The distance to the site's neighbours, density of states near the Fermi level and change in volume per atom of 8 point defects in crystals that contain indium are tabulated below. I obtained them from calculations with r2SCAN, carried out in the unnamed code.

| crystal | crystal structure | defect | mean distance to neighbours (Å) | DOS within 0.4 eV of the Fermi level (states/eV per atom) | change in volume (%) |
|---|---|---|---|---|---|
| ScInPdPt | F-43m | Cd-doped, cell of 32 atoms | 2.85 | 0.46 | -0.15 |
| Ga4In2Sb5As | Pm | 20% Sn | 2.75 | 0.15 | -0.58 |
| InTe | rock salt | Ge-doped, cell of 32 atoms | 3.05 | 0.42 | -0.65 |
| InPd3 | I4/mmm | Ni-doped, cell of 32 atoms | 2.78 | 0.54 | -0.78 |
| In2Pt | antifluorite | Ga-doped, cell of 24 atoms | 2.68 | 0.40 | -1.19 |
| InAs | rock salt | N-doped, cell of 32 atoms | 2.56 | 0.40 | -1.46 |
| LaNbInC | P6_3mc | 25% Al | 3.38 | 0.59 | -1.46 |
| In | I4/mmm | V-doped, cell of 32 atoms | 3.21 | 0.45 | -2.11 |

No crystal in the table exceeds LaNbInC with 25% Al in distance to the site's neighbours (3.38 Å), and none falls below N-doped InAs (2.56 Å). In general, a higher density of states near the Fermi level goes with a larger distance to the site's neighbours in this set, with some exceptions. I find that Ni-doped InPd3 and Ge-doped InTe break the tendency. Ni-doped InPd3 has the higher density of states near the Fermi level (0.54 states/eV per atom to 0.42 states/eV per atom), while its distance to the site's neighbours, 2.78 Å, is smaller than that of Ge-doped InTe, 3.05 Å.